Minimum direct gaps in a set of crystals of space group R3m

Here we look at 14 crystals of space group R3m. Their minimum direct gaps were calculated with PBEsol in FLEUR and are given in the table. All structures used here had first been relaxed with r2SCAN. Unlike the other columns, the mean atomic mass is not calculated here but taken from the formula.

| crystal | mean atomic mass (u) | minimum direct gap (eV) |
|---|---|---|
| Hf4NiPt3Ge4 | 137.4 | 1.31 |
| VCu3SeS3 | 52.1 | 1.31 |
| CsIO3 | 61.6 | 3.08 |
| Sc2AlIn2N5 | 41.7 | 1.48 |
| ZnAlPS | 38.8 | 1.98 |
| CsKNb2O6 | 45.4 | 2.84 |
| Zn3Be2TeS4 | 47.0 | 1.33 |
| LuScO3 | 53.6 | 3.35 |
| Sc3AlInN5 | 34.7 | 1.56 |
| Sc2Ga2InN5 | 41.4 | 1.24 |
| MgZnO2 | 30.4 | 1.63 |
| CaTiO3 | 27.2 | 2.96 |
| SnPbO3 | 74.8 | 2.20 |
| PbTiO3 | 60.6 | 2.40 |

We see no clear link between the mean atomic mass and the minimum direct gap among these crystals. Of the crystals in the table, LuScO3 has the largest minimum direct gap, at 3.35 eV, and Sc2Ga2InN5 has the smallest minimum direct gap, at 1.24 eV. Among the crystals that contain oxygen, 7 in all, the mean minimum direct gap is 2.64 eV, while the remaining crystals average 1.46 eV.

Calculations of this kind do not show whether all of these crystals can actually be made, and some of them exist only on paper.